Density, volume per atom and minimum direct gap for a set of crystals that contain tin

Given below are density, volume per atom and minimum direct gap of 16 crystals that contain tin, as calculated with AM05 using SIESTA 5.4.2. The mean atomic mass column is fixed by composition and is not a result of the calculations.

```
crystal                    density (g/cm³)  mean atomic mass (u)  volume per atom (Å³)  minimum direct gap (eV)
CsTlSnF6 (P3m1)                       5.11                  63.3                 20.60                     4.77
KTlSnF6 (P3m1)                        5.15                  52.9                 17.05                     4.44
Sr2HfSnO6 (I4/m)                      6.98                  56.8                 13.52                     3.92
Mg2SnO4 (Pbam)                        4.78                  33.0                 11.47                     2.61
Mg2SnO4 (Imma)                        4.59                  33.0                 11.96                     2.41
Rb2SnCl6 (Fm-3m)                      3.05                  55.8                 30.42                     2.30
SnSiO4 (Pnc2)                         5.88                  35.1                  9.92                     2.13
Zn3Sn2O5 (Imm2)                       5.58                  51.4                 15.30                     2.11
TiSnPb2O6 (P4/mmm)                    8.65                  67.7                 13.00                     1.85
Mg2SnO4 (spinel)                      4.73                  33.0                 11.60                     1.84
Ba3Sn2O7 (I4/mmm)                     6.70                  63.5                 15.72                     1.83
SrSnO3 (cubic perovskite)             6.16                  50.9                 13.72                     1.54
TiPtSn (half-Heusler)                10.25                 120.6                 19.54                     1.51
Cs2SnBr6 (Fm-3m)                      4.50                  96.0                 35.42                     1.18
SnO2 (Pbcn)                           6.80                  50.2                 12.27                     0.74
MgSnS3 (Cm)                           3.56                  47.8                 22.33                     0.74
```

Sr2HfSnO6 and SrSnO3 have nearly the same volume per atom (13.52 Å³ and 13.72 Å³), but their minimum direct gap differs clearly: 3.92 eV against 1.54 eV. No clear relation between the volume per atom and the minimum direct gap is seen in this table. These calculations do not establish that every crystal listed can be made. Some of them exist only on paper.